## Crystals that contain selenium: formation energy and Poisson's ratio

For 14 crystals that contain selenium, MACE-MPA-0 calculations in MACE 0.3.16 yield the formation energy and Poisson's ratio shown in the table.

| crystal | structure | formation energy (eV/atom) | Poisson's ratio |
|---|---|---|---|
| MgCdSe2O8 | C2/m | -1.31 | 0.266 |
| CaIn2Se4 | I-42m | -0.90 | 0.371 |
| Zn2CdSe2S | P1 | -0.70 | 0.320 |
| Cd4SeS3 | P-43m | -0.64 | 0.368 |
| MnCd3Se4 | Pmm2 | -0.59 | 0.359 |
| MgSn3Se4 | Pm-3m | -0.58 | 0.318 |
| PbSe | rock salt | -0.58 | 0.284 |
| CdPbSe2 | R-3m | -0.53 | 0.325 |
| Cr2AlSbSe6 | R3 | -0.51 | 0.267 |
| Pb5Te4Se | R-3m | -0.46 | 0.275 |
| ZnPb3Se4 | Pm-3m | -0.43 | 0.299 |
| InAgTeSe | Pc | -0.37 | 0.359 |
| HgSe | wurtzite | -0.21 | 0.357 |
| Ge3Sn2Te4Se | R3m | -0.21 | 0.302 |

CaIn2Se4 has the highest Poisson's ratio in the table, at 0.371, and MgCdSe2O8 the lowest, at 0.266. Across the table, the formation energy and the Poisson's ratio vary without a clear connection. With a formation energy of -0.59 eV/atom for MnCd3Se4 and -0.58 eV/atom for PbSe, the two match closely, yet their Poisson's ratios differ clearly: 0.359 against 0.284. Some of these crystals exist only on paper, and calculations of this kind do not show whether all of them can be made.